Results for crystals that contain gallium: density and volume per atom

Listed in the table are the density and volume per atom of 8 crystals that contain gallium, computed with PET-OMat-S+D3(BJ) using the UPET 0.3.1 code. The mean atomic mass, by contrast, is not a result of the calculations. It can be found from the formula.

| crystal | structure | density (g/cm³) | volume per atom (Å³) | mean atomic mass (u) |
|---|---|---|---|---|
| LiGaS2 | Pmn2_1 | 2.98 | 19.6 | 35 |
| Al7GaN8 | P3m1 | 3.65 | 10.5 | 23 |
| Ga3In5S8 | Cm | 4.45 | 24.2 | 65 |
| Al2GaSb3 | P3m1 | 4.66 | 29.0 | 81 |
| GaInSeS | P3m1 | 4.84 | 25.4 | 74 |
| Al2GaN3 | Immm | 5.31 | 8.6 | 28 |
| Ga3Sb2As | I-4m2 | 5.45 | 26.8 | 88 |
| GaCuTe2 | I-42d | 5.99 | 26.9 | 97 |

The volume per atom ranges from 8.6 Å³ for Al2GaN3 up to 29.0 Å³ for Al2GaSb3. As a rule, though not without exceptions, the crystals whose mean atomic mass is higher also have a larger volume per atom. Al2GaN3 and Al7GaN8 are an example that does not fit. Although the mean atomic mass of Al2GaN3 is higher (28 u, versus 23 u for Al7GaN8), its volume per atom is smaller (8.6 Å³, versus 10.5 Å³).